Ionisation energy and band gap computed for films that contain aluminium

We used CP2K with PBE+D3 to calculate the ionisation energy and band gap of 8 films that contain aluminium, and the table summarizes what came out. The geometries used here come from earlier relaxations with PBE.

```
crystal           crystal structure    film  ionisation energy (eV)  band gap (eV)
AlInS3(10-10)                   R-3   5.5 Å                   6.384           1.72
ZnAlInO4(11-20)                 R3m   8.2 Å                   6.121           1.64
AlN(110)                zinc blende  12.4 Å                   5.716           2.77
Al4AsP3(11-20)                  R3m   5.9 Å                   5.620           0.34
AlAs(110)               zinc blende  10.1 Å                   5.392           0.82
GaAlAs2(11-20)                  R3m   8.1 Å                   5.204           1.14
Al2Ga2InAs5(010)                 Cm   8.2 Å                   5.126           1.17
InAlSb2(11-20)                  R3m   6.8 Å                   4.742           0.18
```

As a rule, though not in every case, the crystals with a larger band gap are also those with a higher ionisation energy. Al2Ga2InAs5(010) and Al4AsP3(11-20) go against this tendency: with a band gap of 1.17 eV, Al2Ga2InAs5(010) exceeds Al4AsP3(11-20) (0.34 eV) in this respect, yet its ionisation energy, 5.126 eV, is lower than that of Al4AsP3(11-20), 5.620 eV. AlInS3(10-10) stands out with the highest ionisation energy, 6.384 eV, whereas the lowest value, 4.742 eV, is found for InAlSb2(11-20).